### Crystals of space group P-43m: band gap, density and formation energy

The band gap, density and formation energy shown below were computed for 15 crystals of space group P-43m using PBEsol in VASP. One should expect band gaps obtained with PBEsol to be smaller, in most cases, than measured band gaps.

| crystal | band gap (eV) | density (g/cm³) | formation energy (eV/atom) |
|---|---|---|---|
| LiAlH4 | 3.62 | 0.98 | -0.086 |
| Na3VTe4 | 1.00 | 2.47 | -0.446 |
| LiBF4 | 8.49 | 2.63 | -2.921 |
| MgSc4P4O | 0.00 | 3.08 | -1.225 |
| Ti4HF7 | 0.47 | 4.20 | -2.362 |
| Cu4BrCl3 | 0.53 | 4.73 | -0.394 |
| Li8Al3GaRh4 | 0.00 | 4.91 | -0.454 |
| Cu4BrN | 0.81 | 5.57 | 0.375 |
| Cu4I3Br | 0.93 | 5.90 | -0.294 |
| VZn4N4 | 0.00 | 5.91 | 0.011 |
| GaB3Sb4 | 0.00 | 6.01 | 0.382 |
| Eu4ClF7 | 0.00 | 6.25 | -3.546 |
| Y3ScNi4Sb4 | 0.27 | 7.14 | -0.940 |
| Nb2Cd3Bi4 | 0.00 | 8.20 | 0.520 |
| Cu4OsN4 | 0.00 | 8.39 | 0.574 |

The density ranges from 0.98 g/cm³ for LiAlH4 to 8.39 g/cm³ for Cu4OsN4. Crystals with a larger band gap tend to have a lower density. An example of an exception is provided by Cu4I3Br and MgSc4P4O. The band gap is larger for Cu4I3Br (0.93 eV) than for MgSc4P4O (0.00 eV), but the density is higher for Cu4I3Br, at 5.90 g/cm³ against 3.08 g/cm³. The 3 crystals that contain lithium have a mean density of 2.84 g/cm³, compared with 5.65 g/cm³ for the rest.